This entry holds the maximum zone-centre phonon frequency without LO shift, Young's modulus and minimum optical phonon frequency of 11 crystals that contain mercury, as calculated with Stillinger-Weber in LAMMPS.

```
crystal     structure  max. phonon at Γ, no LO shift (cm⁻¹)  Young's modulus (GPa)  min. optical phonon at Γ (cm⁻¹)
ZnHgSe2        Pna2_1                                 316.2                   60.2                            53.53
ZnHg3Se2S2       P3m1                                 412.1                   64.0                            35.13
Hg7SeS6          Imm2                                 347.1                   62.6                            32.74
Hg4TeS3         P-4m2                                 343.7                   52.1                            43.38
Cd2HgTe2S        P3m1                                 336.6                   55.9                            41.49
ZnHg2S3         I-4m2                                 434.9                   59.3                            57.13
Cd4HgS5        P6_3mc                                 380.3                   94.0                            23.91
Zn3Hg3TeS5       P3m1                                 441.5                   79.1                            29.70
Zn4HgTeSe4       Imm2                                 324.8                   72.3                            44.34
Hg4TeSe3        P-43m                                 210.7                   46.7                            58.31
Hg7Se2S5        I-4m2                                 346.0                   60.2                            29.12
```

The minimum optical phonon frequency is highest for Hg4TeSe3, with 58.31 cm⁻¹, and lowest for Cd4HgS5, with 23.91 cm⁻¹. Crystals with a higher Young's modulus tend to have a lower minimum optical phonon frequency, though not in every case. For Zn4HgTeSe4 and Hg7Se2S5 the order is different: Zn4HgTeSe4 has the higher Young's modulus (72.3 GPa versus 60.2 GPa), while its minimum optical phonon frequency (44.34 cm⁻¹) is higher than that of Hg7Se2S5 (29.12 cm⁻¹). ZnHg2S3 and Hg7Se2S5 are almost equal in Young's modulus, at 59.3 GPa and 60.2 GPa, but clearly apart in minimum optical phonon frequency, at 57.13 cm⁻¹ and 29.12 cm⁻¹.